We calculated the substitution energy and density of states near the Fermi level of 11 point defects in crystals that contain carbon with PBEsol, using Quantum ESPRESSO 7.5. The results are summarized in the table.

| crystal | crystal structure | defect | substitution energy (eV) | DOS within 0.4 eV of the Fermi level (states/eV per atom) |
|---|---|---|---|---|
| Ti8CN3 | P-4m2 | B-doped, cell of 24 atoms | 3.982 | 0.63 |
| Nb2CS | P6_3/mmc | B-doped, cell of 32 atoms | -0.272 | 0.42 |
| Nb2AlC | P6_3/mmc | Zn-doped, cell of 32 atoms | 0.697 | 0.37 |
| ZrNbCN | P4/mmm | P-doped, +3.6% biaxial strain in the (001) plane, cell of 32 atoms | 0.304 | 0.37 |
| TiMo3CN3 | P3m1 | O-doped, cell of 32 atoms | -1.360 | 0.36 |
| HfTi2CN2 | P3m1 | Zr-doped, cell of 24 atoms | 0.191 | 0.35 |
| LaC2 | I4/mmm | N-doped, cell of 24 atoms | -1.738 | 0.33 |
| ZrHf2CN2 | P3m1 | Cl-doped, cell of 24 atoms | 2.151 | 0.29 |
| WMoC2 | Pmm2 | B-doped, cell of 32 atoms | 0.736 | 0.24 |
| Hf3C2N | I4/mmm | Nb-doped, cell of 30 atoms | 1.329 | 0.20 |
| Si2GeC | P-4m2 | N-doped, cell of 32 atoms | -0.414 | 0.19 |

No clear trend links the density of states near the Fermi level to the substitution energy in the data shown. Among these crystals, B-doped Ti8CN3 has the highest density of states near the Fermi level (0.63 states/eV per atom) and N-doped Si2GeC the lowest (0.19 states/eV per atom). Defect energies are given for neutral defects, with atoms exchanged with the pure elements.